### Net spin moment per atom, volume per atom and band gap for a set of crystals of space group P6_3/mmc that contain nickel

For 6 crystals of space group P6_3/mmc that contain nickel, the net spin moment per atom, volume per atom and band gap were calculated with r2SCAN. The calculations were run in VASP 6.6.1, and the results are collected in the table below.

| crystal | net moment per atom (μB) | volume per atom (Å³) | band gap (eV) |
|---|---|---|---|
| Ni | 0.702 | 10.568 | 0.00 |
| CoNi3 | 1.020 | 10.591 | 0.00 |
| RbNiCl3 | 0.400 | 24.834 | 2.17 |
| CsNiCl3 | 0.400 | 26.723 | 2.28 |
| RbNiI3 | 0.400 | 37.272 | 1.07 |
| CsNiI3 | 0.000 | 38.608 | 1.46 |

The table shows a tendency for the net spin moment per atom to decrease as the volume per atom increases. CoNi3 and Ni run against this tendency. CoNi3 has the larger volume per atom (10.591 Å³ against 10.568 Å³), yet its net spin moment per atom is larger (1.020 μB against 0.702 μB). The net spin moment per atom ranges from 0.000 μB for CsNiI3 to 1.020 μB for CoNi3.